Table: outward shift of the neighbours, maximum shift of a host atom and defect formation energy of gallium vacancies in crystals that contain arsenic

Using VASP 6.6.1 at the PBEsol level, we calculated the outward shift of the neighbours, maximum shift of a host atom and defect formation energy of 7 gallium vacancies in crystals that contain arsenic. The values are listed below.

| crystal | crystal structure | defect | mean outward shift of neighbours (Å) | max. shift of a host atom (Å) | defect formation energy (eV) |
|---|---|---|---|---|---|
| Al3Ga2AsP4 | Cm | Ga vacancy (site 1 of 2), cell of 29 atoms | −0.1 | 0.130 | 4.642 |
| GaIn2As3 | I-4m2 | Ga vacancy, cell of 29 atoms | −0.3 | 0.273 | 3.218 |
| Ga3In2As4P | R3m | Ga vacancy (site 1 of 3), cell of 29 atoms | −0.2 | 0.307 | 3.188 |
| Ga3SbAsP | Imm2 | Ga vacancy (next to 2 As and 2 P), cell of 29 atoms | −0.2 | 0.324 | 3.074 |
| AlGaInAs3 | Imm2 | Ga vacancy, cell of 29 atoms | −0.3 | 0.366 | 3.416 |
| Al4Ga2As3N3 | P3m1 | Ga vacancy (4-fold site), cell of 35 atoms | 0.1 | 0.428 | −0.099 |
| GaInSbAs | Pmm2 | Ga vacancy, cell of 31 atoms | −0.3 | 0.521 | 2.244 |

If the crystals are compared in pairs, the one with the larger maximum shift of a host atom usually has the lower defect formation energy. Compare the Ga vacancy in AlGaInAs3 with the Ga vacancy in Ga3In2As4P: the Ga vacancy in AlGaInAs3 has the larger maximum shift of a host atom (0.366 Å against 0.307 Å) but the higher defect formation energy (3.416 eV against 3.188 eV). At the top of the range for maximum shift of a host atom is the Ga vacancy in GaInSbAs, with 0.521 Å. At the bottom is the Ga vacancy in Al3Ga2AsP4, with 0.130 Å.

Each defect is neutral, and its energy is calculated with the pure elements as the source or sink of atoms.